**Ionisation energy, electron affinity and band gap of films that contain lithium**

We calculated the ionisation energy, electron affinity and band gap of 13 films that contain lithium at the PBE level with GPAW 26.7.0. The values are listed in the table below. The atomic positions and cell parameters used were those obtained from a previous PBEsol relaxation.

```
crystal           crystal structure                     film  ionisation energy (eV)  electron affinity (eV)  band gap (eV)
LiZnSnAs2(11-20)                  –   8 Å, Zn at the surface                    4.54                   4.318          0.219
Li3N(10-10)                  P6/mmm                   12.5 Å                    2.75                   1.852          0.896
LiScTe2(11-20)                  R3m                    6.9 Å                    5.10                   4.067          1.037
LiInO2(001)                I4_1/amd                    9.3 Å                    5.21                   4.059          1.149
LiZnPS4(100)                    I-4                    8.6 Å                    6.04                   3.329          2.714
LiC(010)                       Immm                    7.2 Å                    5.99                   3.161          2.832
Li2AgCl3(010)                  Immm                    7.9 Å                    5.54                   2.539          3.000
LiTaO3(11-20)                   R3c                    5.1 Å                    6.30                   2.390          3.912
LiI(001)                          –  15 Å, Li at the surface                    5.86                   1.455          4.408
Li2CO3(001)                    C2/c                   11.2 Å                    6.07                   1.021          5.050
RbLiF2(001)                    C2/c                   11.6 Å                    6.03                   0.890          5.144
Li2BrCl(11-20)                 P3m1                   16.0 Å                    7.16                   1.867          5.296
LiF(110)                  rock salt                   21.3 Å                    7.15                   1.035          6.111
```

Crystals with a larger band gap generally also have a higher ionisation energy, although the trend is not without exceptions. LiI(001) and LiZnPS4(100) provide a counterexample. The band gap of LiI(001) is larger (4.408 eV against 2.714 eV), but the ionisation energy of LiI(001) is lower (5.86 eV against 6.04 eV). A comparison of RbLiF2(001) with LiTaO3(11-20) gives a further counter-example. Despite its larger band gap (5.144 eV, against 3.912 eV for LiTaO3(11-20)), RbLiF2(001) shows an ionisation energy of 6.03 eV, which is lower than the value of 6.30 eV obtained for LiTaO3(11-20). Li2BrCl(11-20) shows the highest ionisation energy of all entries, 7.16 eV. At the other end of the range lies Li3N(10-10), with 2.75 eV.